The table lists formation energy and density for 11 crystals that contain ruthenium, calculated with r2SCAN in the unnamed code. Only the mean atomic mass is not computed here. It is derived from the formula.

| crystal | structure | mean atomic mass (u) | formation energy (eV/atom) | density (g/cm³) |
|---|---|---|---|---|
| Al6CoNiRu | Imm2 | 42 | -0.323 | 4.55 |
| Al5Co4Ru | P4/mmm | 47 | -0.574 | 6.69 |
| NiIr2RuSi8 | P2/m | 64 | -0.427 | 7.29 |
| Al3CuRu2 | Cmmm | 58 | -0.670 | 7.32 |
| La2RuSbO6 | Fm-3m | 60 | -2.122 | 7.45 |
| Ti2CuRu | P4mm | 65 | -0.221 | 7.51 |
| ZrNbRuC | P-6m2 | 74 | -0.494 | 8.44 |
| NbAl2Ru3 | P-3m1 | 75 | -0.731 | 8.81 |
| RuMo2N3 | Cmc2_1 | 56 | -0.195 | 9.30 |
| TiTa2RuPb4O12 | I4/mmm | 77 | -2.168 | 9.88 |
| TiTaNbRu3 | Pmm2 | 104 | -0.481 | 11.29 |

Crystals with a higher density mostly have a higher mean atomic mass. Not every pair follows this. For RuMo2N3 the density is 9.30 g/cm³, for NiIr2RuSi8 it is 7.29 g/cm³, yet the mean atomic mass of RuMo2N3, at 56 u, is lower than the 64 u of NiIr2RuSi8. Although the atoms of NiIr2RuSi8 are heavier than those of RuMo2N3, each takes up 14.6 Å³ against 10.0 Å³. Since density is mean atomic mass divided by volume per atom, that is the full reason NiIr2RuSi8 is less dense. The density is highest for TiTaNbRu3 and lowest for Al6CoNiRu, at 11.29 g/cm³ and 4.55 g/cm³.